For 14 crystals that contain tin, we report the isotopically pure lattice thermal conductivity at 300 K and density as obtained from calculations with r2SCAN, run in the unnamed plane-wave code.

\begin{tabular}{lrr}
\hline
crystal & lattice thermal conductivity at 300 K, single isotopes (W/(m K)) & density (g/cm³) \\
\hline
HfSn3O8 (C2/m) & 28 & 7.50 \\
Si7Sn (R3m) & 55 & 3.00 \\
Ge3SnO8 (Immm) & 24 & 6.42 \\
Ge3Sn3N8 (R-3m) & 32 & 7.04 \\
Si5Sn (P3m1) & 55 & 3.21 \\
Ba2TiSnO6 (Fm-3m) & 8 & 6.66 \\
GeSn3O8 (Pmmm) & 21 & 6.75 \\
CdAg2SnTe4 (I-42m) & 2 & 5.85 \\
SiSn3O8 (C2/m) & 22 & 6.51 \\
Cu2ZnSnS4 (P-42c) & 9 & 4.60 \\
GeSn3O8 (C2/m) & 28 & 6.79 \\
Cu2HgSnS4 (I-42m) & 2 & 5.59 \\
Ge3SnO8 (Pmmm) & 26 & 6.41 \\
Ag2SnTe3 (Cmc2\_1) & 1 & 5.90 \\
\hline
\end{tabular}

Splitting the table into the 3 crystals that contain silicon and all others gives mean isotopically pure lattice thermal conductivities at 300 K of 44 W/(m K) and 16 W/(m K), respectively. No clear trend connects the isotopically pure lattice thermal conductivity at 300 K with the density here.

Whether every crystal in this set can be made is not something these calculations reveal, and some of the structures exist only on paper.